# Screening of vanadium-doped crystals that contain oxygen by change in volume per atom, distance to the site's neighbours and gap between filled and empty levels

For this screening we calculated the change in volume per atom, distance to the site's neighbours and gap between filled and empty levels of 10 vanadium-doped crystals that contain oxygen using PBE as implemented in VASP 6.6.1, and the results are collected in the table.

```
crystal    crystal structure                     defect  change in volume (%)  mean distance to neighbours (Å)  gap between filled and empty levels (eV)
SrMoO4                I4_1/a  V-doped, cell of 24 atoms                -0.642                            1.733                                     0.000
ZrHf3O8                 Pmm2  V-doped, cell of 24 atoms                -0.495                            1.852                                     0.150
HfSnO4                 P-4m2  V-doped, cell of 24 atoms                -2.179                            1.874                                     0.000
SrTiO3      cubic perovskite  V-doped, cell of 40 atoms                -0.685                            1.932                                     0.000
Ti3MnO8               P6_3mc  V-doped, cell of 24 atoms                -0.625                            1.948                                     0.000
HfTiO4              P2_12_12  V-doped, cell of 24 atoms                -0.038                            1.978                                     0.506
MgCdSn2O6                 R3  V-doped, cell of 40 atoms                -1.258                            1.981                                     0.000
Zr2HfSiO8               Cmmm  V-doped, cell of 48 atoms                -1.296                            2.001                                     0.820
Al2O3                   R-3c  V-doped, cell of 40 atoms                 1.241                            2.010                                     0.380
HfGeO4                I4_1/a  V-doped, cell of 24 atoms                -2.695                            2.128                                     0.533
```

The 5 crystals that contain hafnium have a mean gap between filled and empty levels of 0.402 eV, compared with 0.076 eV for the rest. There is a general tendency for a larger distance to the site's neighbours to come with a larger gap between filled and empty levels, with some exceptions. An exception to this trend shows up with V-doped ZrHf3O8 and V-doped Ti3MnO8. Although V-doped ZrHf3O8 has the larger gap between filled and empty levels of the two (0.150 eV against 0.000 eV), its distance to the site's neighbours is smaller, at 1.852 Å against 1.948 Å.